**Crystals that contain manganese: net spin moments per atom**

Calculated with LDA in SIESTA 5.4.2: net spin moments per atom of 16 crystals that contain manganese. The crystal structures were relaxed beforehand with PBEsol. Mean atomic mass is a property of the formula, not a result of these runs.

| crystal | net moment per atom (μB) | mean atomic mass (u) |
|---|---|---|
| MnPtSb (P-43m) | 1.3 | 123.93 |
| MnIr (P4/mmm) | 0.0 | 123.58 |
| Hf2MnAs2 (Cm) | 0.4 | 112.35 |
| MnInNiAu (P4/nmm) | 1.0 | 106.36 |
| MnFe3Ni5Pt3 (Pmmm) | 1.4 | 91.76 |
| MnFe2Sn (P4/mmm) | 0.3 | 71.33 |
| MnNi2Pd (Pmmm) | 0.0 | 69.69 |
| MnCoGe2 (P6/mmm) | 0.4 | 64.78 |
| Mn3As2 (C2/m) | 1.0 | 62.93 |
| CsMn2P2 (I4/mmm) | 0.7 | 60.95 |
| NbMnP (Pnma) | 0.3 | 59.61 |
| MnFe3CoNi3 (Pmm2) | 1.7 | 57.19 |
| MnCoAs2P2 (P2/m) | 0.1 | 54.28 |
| MnSi (P2_13) | 0.4 | 41.51 |
| NbMnB4 (Pmmm) | 0.0 | 31.85 |
| VMnO3 (R32) | 1.1 | 30.78 |

Here the mean atomic mass varies without a clear connection to the net spin moment per atom. Of the crystals listed, 3 contain iron. For them the net spin moment per atom averages 1.1 μB. The remaining crystals average 0.5 μB.